Calculations with rVV10, run in VASP 6.6.1, provide the maximum gap near the Fermi level, distance to the site's neighbours and change in volume per atom of the 7 point defects in crystals that contain tellurium in the table below.

| crystal | crystal structure | defect | max. gap near the Fermi level (eV) | mean distance to neighbours (Å) | change in volume (%) |
|---|---|---|---|---|---|
| GeBi2Te4 | R3m | I-doped, cell of 28 atoms | 0.232 | 3.2549 | 1.4 |
| W4Te3Se5 | Cm | Ta-doped, cell of 24 atoms | 0.695 | 2.6264 | 0.6 |
| Ge4SnTe4S | R3m | Bi-doped, cell of 30 atoms | 0.455 | 2.8867 | 0.5 |
| WMoTe4 | P-3m1 | Bi-doped, cell of 36 atoms | 0.625 | 2.9203 | -0.1 |
| Ge2Sb2Te5 | P-3m1 | Hf-doped, cell of 36 atoms | 0.609 | 2.9531 | -0.1 |
| ScGe2SbTe5 | P3m1 | Bi-doped, cell of 36 atoms | 0.252 | 3.0665 | -0.1 |
| SnPbTeSe | R3m | Bi-doped, cell of 28 atoms | 0.287 | 3.1331 | -0.4 |

The distance to the site's neighbours ranges from 2.6264 Å for Ta-doped W4Te3Se5 to 3.2549 Å for I-doped GeBi2Te4. As a rule, the distance to the site's neighbours is smaller where the maximum gap near the Fermi level is larger. Bi-doped WMoTe4 runs against this tendency: its maximum gap near the Fermi level is larger than that of Bi-doped Ge4SnTe4S (0.625 eV against 0.455 eV), yet its distance to the site's neighbours is larger (2.9203 Å against 2.8867 Å).